**Density, transverse speed of sound and longitudinal speed of sound across a set of crystals that contain niobium**

Here we look at 9 crystals that contain niobium. For each one, the table gives the density, transverse speed of sound and longitudinal speed of sound, calculated with HSE06 using the unnamed code.

```
crystal             density (g/cm³)  transverse speed of sound (km/s)  longitudinal speed of sound (km/s)
NbAu3 (P4/mmm)                 16.3                             1.678                                 3.7
Ta5Nb (R-3m)                   14.9                             2.048                                 4.4
NbMo3 (Fm-3m)                  10.0                             3.396                                 6.5
TaNbAl10Pt4 (Cmmm)              9.0                             2.771                                 5.2
TaNb3B4 (Pm-3m)                 8.7                             4.330                                 7.4
NbGe2 (P6_222)                  8.3                             3.876                                 6.3
NbV3C4 (Pm-3m)                  6.5                             6.204                                10.1
NbO2 (C2/m)                     5.2                             3.487                                 7.2
NbAl10W (P312)                  4.8                             4.490                                 7.3
```

The density spans a range from 4.8 g/cm³ for NbAl10W up to 16.3 g/cm³ for NbAu3. These are the lowest and highest values in the table. As a rule, crystals with a higher transverse speed of sound have a lower density, though the rule does not hold in every case. We can see an exception when we compare TaNb3B4 with NbO2. TaNb3B4 has the higher transverse speed of sound (4.330 km/s against 3.487 km/s), and yet its density of 8.7 g/cm³ is higher than the 5.2 g/cm³ of NbO2.